### Calculated surface energy, density of states near the Fermi level, net spin moment per atom and mean nearest-neighbour distance of films that contain magnesium

The table lists the surface energy, density of states near the Fermi level, net spin moment per atom and mean nearest-neighbour distance of 6 films that contain magnesium, which we calculate with PBEsol in VASP.

```
crystal         crystal structure   film  surface energy (J/m²)  DOS within 0.2 eV of the Fermi level (states/eV per atom)  net moment per atom (μB)  mean nearest-neighbour distance (Å)
MgFeO2(11-20)                R-3m  7.4 Å                   1.73                                                      0.360                      1.00                                2.018
MgFeCuMo(110)                P4mm  7.5 Å                   1.66                                                      0.764                      0.64                                2.508
MgCuO2(100)                Pmn2_1  8.3 Å                   1.07                                                      0.552                      0.05                                1.894
MgMnGe(001)                P4/nmm  6.4 Å                   0.92                                                      0.669                      0.73                                2.571
DyMg(110)               CsCl type  5.3 Å                   0.59                                                      3.433                      2.35                                3.227
EuMg2Bi2(0001)              P-3m1  7.6 Å                   0.55                                                      1.019                      1.39                                2.929
```

The mean nearest-neighbour distance tends to rise with the net spin moment per atom: where the net spin moment per atom is larger, the mean nearest-neighbour distance is mostly larger too. MgFeO2(11-20) and MgFeCuMo(110) go against this tendency: MgFeO2(11-20) has the larger net spin moment per atom (1.00 μB against 0.64 μB), yet its mean nearest-neighbour distance is smaller, 2.018 Å against 2.508 Å. DyMg(110) has the largest net spin moment per atom in the table, 2.35 μB, and MgCuO2(100) has the smallest net spin moment per atom, 0.05 μB.